### Minimum direct gap, ionisation energy and electron affinity in films with (11-20) faces, calculated values

Calculated data: minimum direct gap, ionisation energy and electron affinity of 14 films with (11-20) faces. Method: PBE. Program: SIESTA 5.4.2. Geometries were not relaxed here. They were taken from a relaxation with PBEsol.

| crystal | crystal structure | film | minimum direct gap (eV) | ionisation energy (eV) | electron affinity (eV) |
|---|---|---|---|---|---|
| GaSb(11-20) | wurtzite | 6.5 Å | 0.97 | 4.791 | 4.249 |
| GaIn2Sb3(11-20) | P3m1 | 9.0 Å | 0.97 | 4.447 | 3.674 |
| InAlN2(11-20) | P3m1 | 8.3 Å | 1.10 | 5.161 | 4.061 |
| CdSnO3(11-20) | R-3 | 11.0 Å | 1.10 | 6.749 | 5.646 |
| GaInSbAs(11-20) | P3m1 | 8.6 Å | 1.22 | 4.777 | 3.571 |
| SiGe(11-20) | R-3m | 7.9 Å, H-capped | 1.28 | 4.562 | 3.285 |
| CdHg2Te3(11-20) | P3m1 | 6.9 Å | 1.30 | 4.983 | 3.685 |
| Si2Ge3Sn(11-20) | P3m1 | 8.1 Å, H-capped | 1.30 | 4.469 | 3.168 |
| LuCuS2(11-20) | P3m1 | 7.6 Å | 1.87 | 4.550 | 2.813 |
| ScAlN2(11-20) | P3m1 | 5.0 Å | 1.87 | 4.099 | 2.288 |
| BaSrPI(11-20) | R3m | 4.6 Å | 1.90 | 2.707 | 0.813 |
| GaInAs2(11-20) | R3m | 4.2 Å | 1.91 | 5.109 | 3.386 |
| Ga3As2P(11-20) | P3m1 | 3.9 Å | 1.99 | 5.189 | 3.469 |
| Ge(11-20) | P6_3/mmc | 4.0 Å, H-capped | 3.26 | 5.341 | 2.403 |

The minimum direct gap mostly runs against the electron affinity. A larger electron affinity tends to mean a smaller minimum direct gap. Compare Ga3As2P(11-20) with LuCuS2(11-20). Ga3As2P(11-20) has the larger electron affinity (3.469 eV against 2.813 eV), but its minimum direct gap is larger (1.99 eV against 1.87 eV). Split the table by whether the crystals contain antimony. The 3 that do have a mean minimum direct gap of 1.05 eV. The others average 1.72 eV.